Calculated formation energy, mean nearest-neighbour distance and density for crystals that contain magnesium

The table lists formation energy, mean nearest-neighbour distance and density for 13 crystals that contain magnesium, calculated at the PET-MAD-S 1.6 level with UPET. Mean atomic masses are taken from the formulas, not from the calculations.

```
crystal               mean atomic mass (u)  formation energy (eV/atom)  mean nearest-neighbour distance (Å)  density (g/cm³)
MgF2 (rutile)                           21                     -3.8589                                1.976            3.193
MgF2 (Pa-3)                             21                     -3.8034                                2.010            3.473
Mg4ClF7 (Pm)                            22                     -3.5085                                2.038            2.682
MgInB2C2 (Pmm2)                         31                      0.3116                                1.911            4.412
CsKMg2F6 (Fm-3m)                        33                     -3.5212                                2.218            4.038
Mg3ZnSe2S2 (Cmm2)                       45                     -1.4001                                2.430            3.172
Mg3Ru2 (P4_132)                         55                     -0.1472                                2.692            5.584
Mg2Sb (antifluorite)                    57                     -0.2775                                2.965            3.524
Mg6BiSbAs2 (Fmm2)                       63                     -0.5537                                2.727            3.897
MgNb6In (P-4m2)                         87                      0.1004                                2.725            7.716
Mg3Zn5Te8 (Pmm2)                        89                     -0.7662                                2.677            4.857
MgCd5Te6 (C2/m)                        113                     -0.5110                                3.021            6.688
MgCdAuSn (F-43m)                       113                     -0.0429                                3.022            8.840
```

MgCdAuSn has the highest density in the table (8.840 g/cm³), and Mg4ClF7 has the lowest density (2.682 g/cm³). The mean atomic mass tends to follow the density: a higher density usually comes with a higher mean atomic mass. MgInB2C2 and Mg2Sb go against this tendency: MgInB2C2 has the higher density (4.412 g/cm³ against 3.524 g/cm³), yet its mean atomic mass is lower (31 u against 57 u). More room per atom makes Mg2Sb less dense than MgInB2C2 even though its atoms are heavier. The volumes per atom are 26.8 Å³ and 11.6 Å³, and density is the mean atomic mass divided by the volume per atom. MgF2 (Pa-3) and Mg3ZnSe2S2 likewise break the trend. The density of MgF2 (Pa-3) is higher, at 3.473 g/cm³ compared with 3.172 g/cm³, whereas its mean atomic mass is lower: 21 u against 45 u for Mg3ZnSe2S2. Density equals mean atomic mass over volume per atom. The atoms of Mg3ZnSe2S2 are heavier than those of MgF2 (Pa-3), but they occupy more room (23.6 Å³ against 9.9 Å³), so Mg3ZnSe2S2 is the less dense crystal. The 4 crystals that contain fluorine have a mean density of 3.346 g/cm³, the others one of 5.410 g/cm³.